For 18 phosphorus-doped crystals we calculated the distance to the site's neighbours, substitution energy, change in volume per atom and density of states near the Fermi level with PBE+D3(BJ), using VASP 6.6.1. The results are collected in the table below.

<table>
<tr><th>crystal</th><th>crystal structure</th><th>defect</th><th>mean distance to neighbours (Å)</th><th>substitution energy (eV)</th><th>change in volume (%)</th><th>DOS within 0.4 eV of the Fermi level (states/eV per atom)</th></tr>
<tr><td>Y2Te5</td><td>Cmcm</td><td>P-doped, cell of 28 atoms</td><td>3.08</td><td>1.67</td><td>-1.46</td><td>0.3</td></tr>
<tr><td>Pb2Se2C</td><td>I-4m2</td><td>P-doped, cell of 25 atoms</td><td>2.71</td><td>-2.41</td><td>2.99</td><td>0.3</td></tr>
<tr><td>ZrHfTi2Se8</td><td>P2/m</td><td>P-doped, cell of 24 atoms</td><td>2.55</td><td>1.65</td><td>-1.63</td><td>0.3</td></tr>
<tr><td>Ta2CS2</td><td>R-3m</td><td>P-doped, cell of 35 atoms</td><td>2.51</td><td>1.68</td><td>-0.47</td><td>0.2</td></tr>
<tr><td>NbSn2S6</td><td>P-3m1</td><td>P-doped, cell of 36 atoms</td><td>2.48</td><td>1.47</td><td>-0.23</td><td>0.2</td></tr>
<tr><td>TaS2</td><td>CdI2 type</td><td>P-doped, cell of 27 atoms</td><td>2.47</td><td>1.42</td><td>-0.40</td><td>0.4</td></tr>
<tr><td>TaWS4</td><td>P-6m2</td><td>P-doped, cell of 24 atoms</td><td>2.45</td><td>2.20</td><td>-0.10</td><td>0.4</td></tr>
<tr><td>Pt3Te4</td><td>R-3m</td><td>P-doped, cell of 28 atoms</td><td>2.45</td><td>0.73</td><td>-1.42</td><td>0.4</td></tr>
<tr><td>TaMoSe3S</td><td>P3m1</td><td>P-doped, cell of 24 atoms</td><td>2.44</td><td>1.18</td><td>-1.44</td><td>0.5</td></tr>
<tr><td>Nb2Se3S</td><td>P3m1</td><td>P-doped, cell of 24 atoms</td><td>2.44</td><td>1.75</td><td>0.75</td><td>0.6</td></tr>
<tr><td>TaMoSe4</td><td>P-6m2</td><td>P-doped, cell of 24 atoms</td><td>2.44</td><td>1.35</td><td>-0.69</td><td>0.4</td></tr>
<tr><td>Pt2Se3S</td><td>P3m1</td><td>P-doped, cell of 24 atoms</td><td>2.43</td><td>0.26</td><td>-0.64</td><td>0.2</td></tr>
<tr><td>PtSe2</td><td>CdI2 type</td><td>P-doped, +1.6% biaxial strain in the (0001) plane, cell of 27 atoms</td><td>2.42</td><td>0.24</td><td>-0.66</td><td>0.2</td></tr>
<tr><td>TiTe2</td><td>CdI2 type</td><td>P-doped, cell of 27 atoms</td><td>2.41</td><td>0.63</td><td>-1.45</td><td>0.5</td></tr>
<tr><td>VS2</td><td>CdI2 type</td><td>P-doped, cell of 27 atoms</td><td>2.37</td><td>1.29</td><td>-1.58</td><td>0.6</td></tr>
<tr><td>Pt4Te3Se3S2</td><td>P3m1</td><td>P-doped, cell of 36 atoms</td><td>2.37</td><td>-0.17</td><td>-1.37</td><td>0.3</td></tr>
<tr><td>ScVTe2Se2</td><td>P-6m2</td><td>P-doped, cell of 24 atoms</td><td>2.36</td><td>0.95</td><td>0.77</td><td>0.6</td></tr>
<tr><td>PtRhO4</td><td>P3m1</td><td>P-doped, cell of 24 atoms</td><td>2.27</td><td>1.70</td><td>2.02</td><td>0.5</td></tr>
</table>

For the crystals in the table, the change in volume per atom and the substitution energy appear to be unrelated. Values of the change in volume per atom range from -1.63 % for P-doped ZrHfTi2Se8 to 2.99 % for P-doped Pb2Se2C. Defect energies refer to neutral defects and to atoms exchanged with the pure elements.